Films with (001) faces that contain selenium: electron affinity and ionisation energy from calculation

Listed here are 7 films with (001) faces that contain selenium together with their electron affinity and ionisation energy, which were obtained from PBEsol calculations in GPAW.

| crystal | crystal structure | film | electron affinity (eV) | ionisation energy (eV) |
|---|---|---|---|---|
| Hf3Se2O4(001) | – | 8 Å, Se at the surface | 4.904 | 5.81 |
| Os3Se4S2(001) | – | 9 Å, S at the surface | 4.711 | 4.96 |
| Bi2Se3(001) | Pnma | 11.4 Å | 4.350 | 5.43 |
| Pb3Te2Se(001) | Immm | 13.4 Å | 4.295 | 4.59 |
| PbSe(001) | rock salt | 6.1 Å | 3.220 | 4.37 |
| BaSe(001) | rock salt | 16.4 Å | 2.540 | 4.27 |
| KHgSe(001) | – | 7 Å, K at the surface | 2.342 | 3.31 |

At the upper end of the range of ionisation energy lies Hf3Se2O4(001) with 5.81 eV, and at the lower end KHgSe(001) with 3.31 eV. In most cases, a higher ionisation energy goes together with a larger electron affinity. This does not hold for Bi2Se3(001) compared with Os3Se4S2(001). With a higher ionisation energy, 5.43 eV versus 4.96 eV, Bi2Se3(001) nonetheless has a smaller electron affinity, 4.350 eV versus 4.711 eV.